Table of maximum zone-centre phonon frequency without LO shift and band gap, crystals that contain tellurium

The table holds calculated maximum zone-centre phonon frequency without LO shift and band gap of 13 crystals that contain tellurium. Method: PBE. Program: Quantum ESPRESSO 7.5.

```
crystal            max. phonon at Γ, no LO shift (cm⁻¹)  band gap (eV)
Li2Be2TeC (P4mm)                                    850          0.000
MgCd4TeS4 (I-4m2)                                   325          0.612
Cd4PTe2Br (Pmm2)                                    307          0.256
MgTe (NiAs type)                                    298          0.789
MgCd2HgTe4 (Amm2)                                   240          0.328
Hg2TeS (P3m1)                                       217          0.000
ScTe (rock salt)                                    193          0.000
CuSbTeSe (P3m1)                                     181          0.000
Pb2TeS (R-3m)                                       158          0.625
Hg2TeSe (R3m)                                       147          0.000
K8Te3Se (Pm-3m)                                     147          2.062
HgCdTe2 (P3m1)                                      132          0.000
SnPbTe2 (Pmm2)                                       78          0.211
```

Sorting by maximum zone-centre phonon frequency without LO shift gives no clear order in the band gap.